The table lists the density, mean nearest-neighbour distance and Fermi velocity of 6 crystals that contain lutetium, calculated with r2SCAN+D3(BJ) in VASP 6.6.1. Unlike the other columns, the mean atomic mass requires no calculation beyond the formula.

| crystal | density (g/cm³) | mean atomic mass (u) | mean nearest-neighbour distance (Å) | mean Fermi velocity (×10⁵ m/s) |
|---|---|---|---|---|
| LuS (zinc blende) | 6.7 | 103.5 | 2.55 | 6.528 |
| LuS (wurtzite) | 6.8 | 103.5 | 2.56 | 1.899 |
| LuS (NiAs type) | 8.9 | 103.5 | 2.69 | 5.108 |
| LuS (rock salt) | 9.1 | 103.5 | 2.66 | 9.756 |
| LuIn3 (Cu3Au type) | 9.2 | 129.9 | 3.21 | 7.445 |
| LuH2 (fluorite) | 9.5 | 59.0 | 2.16 | 7.699 |

Crystals with a higher mean atomic mass tend to have a larger mean nearest-neighbour distance.